Mean nearest-neighbour distance, density, band gap and formation energy of crystals of space group Cm: calculated values

For 15 crystals of space group Cm, the mean nearest-neighbour distance, density, band gap and formation energy given here were obtained from calculations with rev-vdW-DF2, performed in VASP 6.6.1.

| crystal | mean nearest-neighbour distance (Å) | density (g/cm³) | band gap (eV) | formation energy (eV/atom) |
|---|---|---|---|---|
| ZnSn3O4 | 2.16 | 6.1 | 1.181 | -1.28 |
| YAl3B2N6 | 1.69 | 3.6 | 0.951 | -1.01 |
| Al2B3PN4 | 1.54 | 2.6 | 0.364 | -0.79 |
| B3PN2 | 1.55 | 2.6 | 0.810 | -0.69 |
| Ga3In3Te2Se4 | 2.59 | 5.3 | 0.271 | -0.42 |
| GeBiSbS4 | 2.65 | 5.3 | 0.244 | -0.37 |
| MoPbSe2S2 | 2.53 | 6.4 | 0.000 | -0.33 |
| TiWTe4 | 2.75 | 7.9 | 0.000 | -0.29 |
| Ge4Se3S | 2.52 | 5.1 | 0.719 | -0.29 |
| Mn2As3P2BrCl2 | 2.44 | 4.2 | 0.000 | -0.28 |
| W2Mo2Te6SeS | 2.64 | 8.3 | 0.503 | -0.28 |
| GeTe3O | 2.40 | 5.8 | 0.000 | -0.23 |
| Ge2Pb2Se7S | 2.62 | 6.4 | 0.000 | -0.19 |
| W4Te7S | 2.66 | 9.3 | 0.645 | -0.15 |
| Ni2AsPSe6 | 2.35 | 5.5 | 0.000 | -0.14 |

Crystals with a larger mean nearest-neighbour distance generally have a higher density as well, although the relation is not strict. GeBiSbS4 and MoPbSe2S2 do not follow the tendency. The mean nearest-neighbour distance is 2.65 Å for GeBiSbS4 and 2.53 Å for MoPbSe2S2, so larger for GeBiSbS4, while the density of GeBiSbS4 (5.3 g/cm³) is lower than that of MoPbSe2S2 (6.4 g/cm³). In the comparison of Ge4Se3S with ZnSn3O4, the expected relation is again not observed: Ge4Se3S shows the larger mean nearest-neighbour distance (2.52 Å versus 2.16 Å), and yet its density of 5.1 g/cm³ is lower than the value of 6.1 g/cm³ for ZnSn3O4. The mean nearest-neighbour distance ranges from 1.54 Å for Al2B3PN4 to 2.75 Å for TiWTe4. For GeBiSbS4 the mean nearest-neighbour distance is 2.65 Å and for W4Te7S it is 2.66 Å, almost the same value, while the density amounts to 5.3 g/cm³ for the former and 9.3 g/cm³ for the latter.